**Table: effective electron mass, volume per atom, minimum direct gap and formation energy for crystals of space group P3m1 that contain sulfur**

Each row of the table is one of 6 crystals of space group P3m1 that contain sulfur. The effective electron mass, volume per atom, minimum direct gap and formation energy are given for each. The calculations used r2SCAN+D3(BJ) and were run in VASP 6.6.1.

| crystal | electron mass (mₑ) | volume per atom (Å³) | minimum direct gap (eV) | formation energy (eV/atom) |
|---|---|---|---|---|
| MgCd5Se3S3 | 0.2 | 26.261 | 1.42 | -0.8998 |
| Sn5Se7S3 | 0.4 | 25.260 | 1.29 | -0.4716 |
| ZrSnSe2S2 | 0.5 | 24.323 | 1.57 | -1.1097 |
| GaInS2 | 0.2 | 23.787 | 1.49 | -0.7486 |
| PtSnS4 | 0.5 | 21.031 | 1.74 | -0.5323 |
| Mo4TeSe4S3 | 0.6 | 19.998 | 0.71 | -0.7775 |

For MgCd5Se3S3 the volume per atom is 26.261 Å³. No crystal in the table goes above that. For Mo4TeSe4S3 it is 19.998 Å³, and none goes below. A rough rule holds in this set. A larger volume per atom tends to come with a smaller effective electron mass. Treat it as a tendency only. Here is a case that breaks the rule. Sn5Se7S3 has a volume per atom of 25.260 Å³, GaInS2 one of 23.787 Å³. So the volume per atom is larger for Sn5Se7S3. Its effective electron mass is 0.4 mₑ, though, and that is larger than 0.2 mₑ for GaInS2.